# Table of formation energy and minimum direct gap for crystals of space group Cm that contain oxygen

We calculated the formation energy and minimum direct gap of 13 crystals of space group Cm that contain oxygen with LDA, using VASP 6.6.1, and list them in the following table. Mean atomic masses follow directly from the formulas and are not calculation results.

| crystal | mean atomic mass (u) | formation energy (eV/atom) | minimum direct gap (eV) |
|---|---|---|---|
| Be5CdO6 | 21 | −2.67 | 2.55 |
| Mg5CdO6 | 27 | −2.65 | 1.95 |
| Zn2Al3GaO8 | 29 | −2.66 | 2.47 |
| ScGa2PO7 | 30 | −2.76 | 4.12 |
| ScAlGa2O6 | 31 | −2.95 | 3.49 |
| TiZnTeO6 | 37 | −2.03 | 2.02 |
| Al2Cd3SiO8 | 39 | −2.29 | 1.19 |
| ScAlIn2O6 | 40 | −2.69 | 2.56 |
| Sc2HfGeO7 | 41 | −3.36 | 4.63 |
| ZrHfIn4Si2O14 | 46 | −2.71 | 2.82 |
| La2YScO6 | 51 | −3.80 | 3.46 |
| Ga2Cd3SnO8 | 52 | −1.76 | 0.55 |
| La3LuO6 | 69 | −3.79 | 3.87 |

The formation energy is usually lower where the minimum direct gap is larger. The trend does not hold for ScGa2PO7 and La2YScO6, among others: ScGa2PO7 has the larger minimum direct gap of the two (4.12 eV against 3.46 eV) but a higher formation energy (−2.76 eV/atom against −3.80 eV/atom). The mean minimum direct gap is 1.56 eV among the 4 crystals that contain cadmium and 3.27 eV among the rest. The minimum direct gap of ScAlGa2O6 (3.49 eV) is close to that of La2YScO6 (3.46 eV), yet their formation energy values differ clearly (−2.95 eV/atom and −3.80 eV/atom). Of all entries, Sc2HfGeO7 has the largest minimum direct gap, at 4.63 eV, and Ga2Cd3SnO8 the smallest minimum direct gap, at 0.55 eV. These results do not establish that every crystal listed can be made. Some exist only as computed structures.